Crystals of space group P2_1/m compared by band gaps

This table summarises the band gaps of 6 crystals of space group P2_1/m. The values are not measured but were calculated with r2SCAN in VASP. The crystal structures had been relaxed beforehand with PBE+D3(BJ). Unlike the other quantities, the mean atomic mass is not calculated but derived from the chemical formula.

```
crystal	band gap (eV)	mean atomic mass (u)
Nb2O5	3.068	38.0
TaVO5	2.065	44.6
TiSeS	0.000	53.0
GeSeS	0.000	61.2
ZrSeS	0.591	67.4
WMoSe4	0.000	99.3
```

The 3 crystals that contain sulfur have a mean band gap of 0.197 eV, compared with 1.711 eV for the remainder. In general, the mean atomic mass decreases as the band gap increases, although the correspondence is not strict. One departure concerns ZrSeS and TiSeS. With a band gap of 0.591 eV, ZrSeS exceeds TiSeS (0.000 eV), while its mean atomic mass, at 67.4 u, is higher than that of TiSeS, at 53.0 u.